The table below lists the density of states near the Fermi level and work function of 13 films with (11-20) faces, calculated with PW91 in VASP 6.6.1. The structures used here are those obtained from a relaxation with PBEsol.

```json
[
  {"crystal": "Nb2CN(11-20)", "crystal structure": "P3m1", "film": "6.5 Å", "DOS within 0.2 eV of the Fermi level (states/eV per atom)": 0.535, "work function (eV)": 3.79},
  {"crystal": "NbMnAs2(11-20)", "crystal structure": "P-3m1", "film": "6.8 Å", "DOS within 0.2 eV of the Fermi level (states/eV per atom)": 0.912, "work function (eV)": 4.54},
  {"crystal": "NbN(11-20)", "crystal structure": "WC type", "film": "4.4 Å", "DOS within 0.2 eV of the Fermi level (states/eV per atom)": 0.906, "work function (eV)": 3.85},
  {"crystal": "TaNbC2(11-20)", "crystal structure": "P-6m2", "film": "9.1 Å", "DOS within 0.2 eV of the Fermi level (states/eV per atom)": 0.558, "work function (eV)": 3.95},
  {"crystal": "CoCu2(11-20)", "crystal structure": "CdI2 type", "film": "6.2 Å", "DOS within 0.2 eV of the Fermi level (states/eV per atom)": 0.879, "work function (eV)": 4.49},
  {"crystal": "SrSi2(11-20)", "crystal structure": "R-3m", "film": "9.7 Å", "DOS within 0.2 eV of the Fermi level (states/eV per atom)": 0.504, "work function (eV)": 3.23},
  {"crystal": "CoCu(11-20)", "crystal structure": "WC type", "film": "8.6 Å", "DOS within 0.2 eV of the Fermi level (states/eV per atom)": 1.084, "work function (eV)": 4.52},
  {"crystal": "NiGe(11-20)", "crystal structure": "R-3m", "film": "9.8 Å", "DOS within 0.2 eV of the Fermi level (states/eV per atom)": 0.581, "work function (eV)": 4.64},
  {"crystal": "TaN(11-20)", "crystal structure": "WC type", "film": "5.9 Å", "DOS within 0.2 eV of the Fermi level (states/eV per atom)": 0.563, "work function (eV)": 4.41},
  {"crystal": "RhRu(11-20)", "crystal structure": "R-3m", "film": "8.0 Å", "DOS within 0.2 eV of the Fermi level (states/eV per atom)": 1.448, "work function (eV)": 4.41},
  {"crystal": "GaCu2Bi(11-20)", "crystal structure": "P-6m2", "film": "8.1 Å", "DOS within 0.2 eV of the Fermi level (states/eV per atom)": 0.534, "work function (eV)": 4.48},
  {"crystal": "Ta2MnB6(11-20)", "crystal structure": "–", "film": "9 Å, Mn at the surface", "DOS within 0.2 eV of the Fermi level (states/eV per atom)": 0.278, "work function (eV)": 5.36},
  {"crystal": "AuSn(11-20)", "crystal structure": "NiAs type", "film": "8.7 Å", "DOS within 0.2 eV of the Fermi level (states/eV per atom)": 0.426, "work function (eV)": 4.42}
]
```

Of the crystals in the table, RhRu(11-20) has the highest density of states near the Fermi level (1.448 states/eV per atom) and Ta2MnB6(11-20) the lowest (0.278 states/eV per atom). Comparing the work function with the density of states near the Fermi level across the table reveals no clear pattern. With values of 4.49 eV and 4.41 eV, CoCu2(11-20) and RhRu(11-20) hardly differ in work function. Their density of states near the Fermi level, however, is 0.879 states/eV per atom and 1.448 states/eV per atom respectively. Taking the 3 crystals that contain tantalum as a group gives a mean density of states near the Fermi level of 0.466 states/eV per atom, compared with 0.781 states/eV per atom for the rest of the table.